Table of degree of spin polarisation near the Fermi level, maximum atomic spin moment, formation energy and density of states near the Fermi level for crystals that contain iron

Each row of the table is one of 19 crystals that contain iron. The columns hold degree of spin polarisation near the Fermi level, maximum atomic spin moment, formation energy and density of states near the Fermi level. These were obtained from calculations with PBEsol in VASP.

| crystal | degree of spin polarisation (%) | max. spin moment of an atom (μB) | formation energy (eV/atom) | DOS within 0.2 eV of the Fermi level (states/eV per atom) |
|---|---|---|---|---|
| Fe4Ni2PdPt (Pmm2) | 47.7 | 2.8 | -0.055 | 0.77 |
| FeCo5 (Cm) | 52.0 | 2.4 | 0.027 | 0.93 |
| Fe6NiPt (P-6m2) | 53.6 | 1.2 | 0.049 | 1.52 |
| Ga2FeSe4 (P-42m) | 98.6 | 3.2 | -0.399 | 0.33 |
| Fe2CoPd5 (P4/mmm) | 55.9 | 3.1 | -0.040 | 0.71 |
| Fe6SiPb (R-3m) | 14.0 | 2.5 | 0.036 | 0.81 |
| LaScFe4 (F-43m) | 23.4 | 1.9 | -0.034 | 1.10 |
| Fe5Co3Ni2 (Cmmm) | 44.4 | 2.5 | 0.018 | 1.09 |
| ZrGa2Fe2 (I4/mmm) | 4.5 | 2.1 | -0.293 | 0.59 |
| CrFeIr4Ge2 (R-3m) | 0.8 | 2.9 | -0.003 | 0.90 |
| Fe2Co3 (C2/m) | 42.1 | 2.4 | 0.049 | 1.02 |
| Fe2Co4Ni (C2/m) | 63.9 | 2.5 | 0.033 | 1.01 |
| Fe4CoO5 (I4/mmm) | 88.8 | 3.7 | -0.844 | 0.70 |
| Fe3NiB4 (Pm) | 65.5 | 0.9 | -0.429 | 0.59 |
| FePd2Rh (Heusler) | 5.9 | 3.1 | 0.195 | 1.38 |
| EuFe2As2 (I4/mmm) | 46.4 | 6.5 | -0.689 | 0.98 |
| MnFeCo2 (Pmmm) | 19.8 | 1.9 | 0.025 | 1.29 |
| MnFeNi3Pd3 (Amm2) | 44.0 | 3.6 | -0.080 | 0.68 |
| MnFe4 (I4/mmm) | 44.4 | 2.2 | 0.034 | 1.02 |

The density of states near the Fermi level is highest for Fe6NiPt (1.52 states/eV per atom) and lowest for Ga2FeSe4 (0.33 states/eV per atom). As a rule, the density of states near the Fermi level is higher in crystals whose formation energy is higher.

Fe6SiPb and LaScFe4 are an example of an exception. Although the formation energy of Fe6SiPb is higher, at 0.036 eV/atom against -0.034 eV/atom, its density of states near the Fermi level is lower, at 0.81 states/eV per atom against 1.10 states/eV per atom. Another exception is Fe2CoPd5 compared with EuFe2As2. Fe2CoPd5 has the higher formation energy, at -0.040 eV/atom against -0.689 eV/atom. Its density of states near the Fermi level is nonetheless lower, at 0.71 states/eV per atom against 0.98 states/eV per atom.